Band gap, mean nearest-neighbour distance and maximum zone-centre phonon frequency without LO shift for a set of crystals that contain tellurium

This table holds 13 crystals that contain tellurium. The band gap, mean nearest-neighbour distance and maximum zone-centre phonon frequency without LO shift shown for each were calculated with r2SCAN+D4 in the unnamed code.

```
crystal     structure  band gap (eV)  mean nearest-neighbour distance (Å)  max. phonon at Γ, no LO shift (cm⁻¹)
Sb2Te3           R-3m           0.35                                3.034                                 173.0
In2Te5           I4/m           1.26                                2.858                                 193.7
CdHg3Te4        P-4m2           0.00                                2.831                                 145.9
In2TeSe           R3m           0.61                                2.744                                 212.6
Ga2Te5           I4/m           1.23                                2.700                                 235.6
Hg5TeSe4        I-4m2           0.00                                2.689                                 164.0
La4TeSO4         Cmmm           2.81                                2.589                                 541.7
GaTe         P6_3/mmc           0.59                                2.546                                 287.7
Ga3InTeSe3       P3m1           0.28                                2.530                                 295.6
Al4Te2SeS        P3m1           1.36                                2.518                                 457.1
Ga4TeSe2S        P3m1           1.10                                2.452                                 318.9
B2Te5            I4/m           0.89                                2.387                                 637.5
TeH3C4         P2_1/c           2.14                                1.242                                3218.2
```

On the whole, maximum zone-centre phonon frequency without LO shift falls as mean nearest-neighbour distance rises in this table, though not in every case. Not every pair fits. The maximum zone-centre phonon frequency without LO shift of Sb2Te3 is higher than that of CdHg3Te4 (173.0 cm⁻¹ against 145.9 cm⁻¹), although the mean nearest-neighbour distance of Sb2Te3 is larger (3.034 Å against 2.831 Å). No crystal in the table has a maximum zone-centre phonon frequency without LO shift above that of TeH3C4 (3218.2 cm⁻¹) or below that of CdHg3Te4 (145.9 cm⁻¹).